Computed densities of states near the Fermi level of crystals that contain molybdenum

For 12 crystals that contain molybdenum, the table gives densities of states near the Fermi level. The values come from RPBE calculations run in VASP 6.6.1. The calculations start from structures already relaxed with PBEsol. Mean atomic masses come straight from the formulas, not from the calculations.

```
crystal     structure  mean atomic mass (u)  DOS within 0.2 eV of the Fermi level (states/eV per atom)
TiCoMo           Ima2                 67.58                                                      1.035
WMoN2            Pmm2                 76.95                                                      0.522
WMo7             P2/m                106.94                                                      0.626
MoP           WC type                 63.46                                                      0.385
WMo2             C2/m                125.25                                                      0.536
WMoSe6           Amm2                 94.20                                                      0.537
Ta2W3Mo          Cmm2                168.23                                                      0.502
Zr3GaMo3Sn         R3                 93.74                                                      1.115
CrMoB8           C2/m                 23.44                                                      0.105
TiAl4Mo          Amm2                 41.96                                                      0.649
Mo2N             R-3m                 68.64                                                      0.563
TiMoN           I-4m2                 52.61                                                      0.543
```

The highest density of states near the Fermi level in the table belongs to Zr3GaMo3Sn, at 1.115 states/eV per atom, and the lowest to CrMoB8, at 0.105 states/eV per atom. The density of states near the Fermi level and the mean atomic mass of these crystals vary independently, as far as the table shows. WMo2 and TiMoN match closely in density of states near the Fermi level (0.536 states/eV per atom, 0.543 states/eV per atom) and still differ clearly in mean atomic mass (125.25 u, 52.61 u).